## Crystals that contain strontium: elastic constant C12, maximum zone-centre phonon frequency without LO shift, Poisson's ratio and Debye temperature

The table lists the elastic constant C12, maximum zone-centre phonon frequency without LO shift, Poisson's ratio and Debye temperature of 9 crystals that contain strontium, calculated with PET-OMAD-S in UPET.

```
crystal                    C12 (GPa)  max. phonon at Γ, no LO shift (cm⁻¹)  Poisson's ratio  elastic Debye temperature (K)
SrZrO3 (cubic perovskite)      71.79                                555.88           0.2617                          559.0
Sr6ZrO8 (Fm-3m)                52.30                                549.41           0.2492                          432.9
SrF2 (fluorite)                47.18                                280.07           0.2934                          376.4
SrAl2As2 (P6_3/mmc)            32.03                                405.48           0.2158                          358.4
SrP (P-62m)                    32.86                                417.97           0.2510                          303.0
SrCu2SiS4 (I-42m)              71.49                                515.19           0.3459                          288.1
SrGa2Pt3 (P6/mmm)              79.67                                238.20           0.2939                          287.0
SrCuGe3 (I4mm)                 61.97                                213.84           0.3252                          254.3
SrCd2Ge2 (I4/mmm)              22.68                                216.26           0.3433                          190.9
```

Crystals with a higher Debye temperature mostly have a lower Poisson's ratio. SrZrO3 and SrAl2As2 go against this. SrZrO3 has the higher Debye temperature (559.0 K against 358.4 K), yet its Poisson's ratio is higher: 0.2617 against 0.2158. Poisson's ratio: maximum 0.3459 (SrCu2SiS4), minimum 0.2158 (SrAl2As2).